Crystals that contain carbon: mean nearest-neighbour distance and band gap

This table lists the mean nearest-neighbour distance and band gap of 12 crystals that contain carbon, calculated with r2SCAN+D3(BJ)-ATM in the unnamed plane-wave code. Mean atomic masses are included for reference. They follow from the formula of each crystal.

```
crystal             mean nearest-neighbour distance (Å)  mean atomic mass (u)  band gap (eV)
CO2 (I-42d)                                      1.3897                  14.7          8.600
H10C15O2 (P-1)                                   1.1478                   8.2          1.909
As2H2C9S2Cl2 (P-1)                               1.4552                  23.2          0.935
LiHgB2C2 (P-3m1)                                 1.9052                  42.2          0.000
HfAlCN (P3m1)                                    2.1253                  57.9          0.365
H4SeC9N2 (C2/m)                                  1.2573                  13.7          0.000
H4C9N2O (C2/m)                                   1.2011                   9.8          1.731
HfTaNbC3 (I4mm)                                  2.2320                  81.4          0.000
Na5LiC6 (Imm2)                                   1.8882                  16.2          3.739
SiH9C3Cl (P2_1/m)                                1.2183                   7.8          6.449
H3CF (P2_1/c)                                    1.1513                   6.8          7.728
H4C9SN2 (C2/m)                                   1.2441                  10.8          0.718
```

Of the crystals listed, HfTaNbC3 has the largest mean nearest-neighbour distance (2.2320 Å) and H10C15O2 the smallest (1.1478 Å). Crystals with a larger mean nearest-neighbour distance tend to have a higher mean atomic mass as well, although the relation is not strict. One case that departs from this is Na5LiC6, whose mean nearest-neighbour distance of 1.8882 Å exceeds the 1.4552 Å of As2H2C9S2Cl2, while its mean atomic mass of 16.2 u is lower than the 23.2 u of As2H2C9S2Cl2.